The table below lists the change in volume per atom, distance to the site's neighbours and substitution energy of 18 point defects in crystals that contain tellurium, as I calculated them with PET-OMat-S in UPET.

```
crystal,crystal structure,defect,change in volume (%),mean distance to neighbours (Å),substitution energy (eV)
TaTeF2,P4/mmm,"As-doped, cell of 32 atoms",-1.04,2.47,0.399
ZnTe,zinc blende,"Se-doped, cell of 32 atoms",-1.29,2.53,-0.368
Ga2Ag2TeS3,C2,"Sn-doped, cell of 32 atoms",2.10,2.63,1.222
Hg4TeSe3,P3m1,"Ag-doped, cell of 32 atoms",-1.11,2.72,0.263
MnCd3Te4,Pmm2,"Sb-doped, cell of 32 atoms",-0.34,2.75,1.258
ZnCdTeSe,R3m,"In-doped, cell of 28 atoms",2.39,2.80,0.653
MnTe,NiAs type,"Zn-doped, −3% biaxial strain in the (0001) plane, cell of 36 atoms",0.58,2.82,0.010
InCuTe2,I-42d,"Cd-doped, cell of 32 atoms",-0.39,2.84,0.009
Cd2HgTe2S,P3m1,"Bi-doped, cell of 24 atoms",0.34,2.86,1.170
MgTe,NiAs type,"Se-doped, cell of 48 atoms",-0.82,2.87,-0.598
Mg3TeS2,P3m1,"Sb-doped, cell of 24 atoms",1.83,2.94,2.978
Sn3Te2Se,P-3m1,"As-doped, −0.75% biaxial strain in the (0001) plane, cell of 24 atoms",-0.99,2.95,0.780
Sc6NiTe2,P-62m,"Se-doped, cell of 27 atoms",-1.52,2.96,-0.396
Ga2Ag2TeSe3,Fmm2,"Pb-doped, cell of 32 atoms",2.29,2.97,0.771
Ga2Te5,I4/m,"Pb-doped, cell of 56 atoms",0.87,3.06,0.762
Mo3Te4,R-3,"Bi-doped, cell of 28 atoms",4.89,3.13,2.500
Ge3SnTe3Se,Pm,"In-doped, cell of 32 atoms",-0.63,3.14,-0.047
Ge2Sn4Te5Se,P3m1,"In-doped, cell of 36 atoms",-0.61,3.24,-0.040
```

The distance to the site's neighbours ranges from 2.47 Å for As-doped TaTeF2 to 3.24 Å for In-doped Ge2Sn4Te5Se. In these data the change in volume per atom shows no clear dependence on the distance to the site's neighbours.

In distance to the site's neighbours, Se-doped Sc6NiTe2 and Pb-doped Ga2Ag2TeSe3 are almost equal, at 2.96 Å and 2.97 Å. In change in volume per atom they are not, at -1.52 % and 2.29 %. The 3 crystals that contain tin have a mean distance to the site's neighbours of 3.11 Å, the others one of 2.82 Å.